The mean nearest-neighbour distance, formation energy and density of states near the Fermi level of crystals that contain iridium

Here we collect 16 crystals that contain iridium and list their mean nearest-neighbour distance, formation energy and density of states near the Fermi level. All values were calculated with PBEsol, using VASP. A word of caution: whether all of these crystals can be made is not something these calculations reveal. Some exist only on paper.

| crystal | mean nearest-neighbour distance (Å) | formation energy (eV/atom) | DOS within 0.2 eV of the Fermi level (states/eV per atom) |
|---|---|---|---|
| PtIr9 (P-6m2) | 2.6983 | 0.098 | 1.251 |
| CoIr2 (CdI2 type) | 2.5587 | 0.036 | 1.087 |
| NiIr (P-3m1) | 2.4950 | 0.098 | 1.542 |
| TiCo3Ir3Mo (P-4m2) | 2.5950 | −0.356 | 0.680 |
| AlCo2Ir (P4/mmm) | 2.5135 | −0.224 | 1.187 |
| PtIr7 (Fmm2) | 2.7031 | 0.119 | 1.240 |
| Co2NiIr (P2_1/m) | 2.4557 | 0.039 | 1.284 |
| IrMo3 (Pm-3n) | 2.5443 | −0.104 | 1.170 |
| CoIrSiGe (Pmn2_1) | 2.3419 | −0.474 | 0.519 |
| Co2Pd2IrSi5 (P4mm) | 2.4702 | −0.414 | 0.576 |
| NiIrRuSi6 (Imm2) | 2.3645 | −0.470 | 0.354 |
| NbIr3 (P6_3/mmc) | 2.7241 | −0.640 | 0.348 |
| NiAgIr6 (P-6m2) | 2.6707 | 0.343 | 1.741 |
| Al5Ni3CuIr (P4mm) | 2.5058 | −0.644 | 0.305 |
| HfFeIr6 (Fm-3m) | 2.7254 | −0.345 | 1.056 |
| HfNiIr2Si4 (Pm) | 2.3833 | −0.575 | 0.468 |

A higher formation energy usually goes with a higher density of states near the Fermi level in this table. This is a tendency, and it has exceptions. CoIr2 and AlCo2Ir run against this: CoIr2 has the higher formation energy (0.036 eV/atom against −0.224 eV/atom), yet its density of states near the Fermi level is lower (1.087 states/eV per atom against 1.187 states/eV per atom). It helps to group the crystals. Those that contain silicon, 4 in all, have a mean density of states near the Fermi level of 0.479 states/eV per atom, while the others come to 1.074 states/eV per atom.